## Results for crystals that contain oxygen: c-axis lattice thermal conductivity at 300 K, density and volume per atom

We calculate the c-axis lattice thermal conductivity at 300 K, density and volume per atom of 13 crystals that contain oxygen with PET-MAD-S 1.6 in UPET, and the table below gives the results. We add the mean atomic mass from the formula. It is not a result of the calculations.

\begin{tabular}{lrrrrr}
\hline
crystal & structure & c-axis lattice thermal conductivity at 300 K (W/(m K)) & density (g/cm³) & volume per atom (Å³) & mean atomic mass (u) \\
\hline
Na2O & rutile & 9.63 & 2.103 & 16.316 & 20.66 \\
LiAlO2 & P4\_12\_12 & 21.16 & 2.634 & 10.389 & 16.48 \\
Ti2N2O & I4/mmm & 23.61 & 3.280 & 14.150 & 27.95 \\
LiAlO2 & R-3m & 11.21 & 3.442 & 7.950 & 16.48 \\
SiO2 & I4\_1/amd & 75.66 & 3.910 & 8.505 & 20.03 \\
Zr2N2O & I4/mmm & 15.28 & 4.227 & 17.793 & 45.29 \\
CaMoO4 & I4\_1/a & 2.92 & 4.263 & 12.985 & 33.34 \\
SiO2 & rutile & 104.86 & 4.267 & 7.795 & 20.03 \\
ZnCO3 & R-3c & 5.04 & 4.460 & 9.337 & 25.08 \\
Zn4S3O & P6\_3mc & 24.78 & 4.474 & 17.336 & 46.71 \\
SrMoO4 & I4\_1/a & 3.06 & 4.693 & 14.600 & 41.26 \\
MgZn4O5 & I-4m2 & 25.71 & 5.148 & 11.800 & 36.58 \\
HfTiGe2O8 & I-4 & 3.46 & 6.987 & 9.895 & 41.63 \\
\hline
\end{tabular}

We find no clear link between volume per atom and c-axis lattice thermal conductivity at 300 K here. The c-axis lattice thermal conductivity at 300 K ranges from 2.92 W/(m K) for CaMoO4 to 104.86 W/(m K) for SiO2 (rutile). A close match in volume per atom (7.950 Å³ for LiAlO2 (R-3m), 7.795 Å³ for SiO2 (rutile)) does not carry over to the c-axis lattice thermal conductivity at 300 K, which is 11.21 W/(m K) for LiAlO2 (R-3m) and 104.86 W/(m K) for SiO2 (rutile).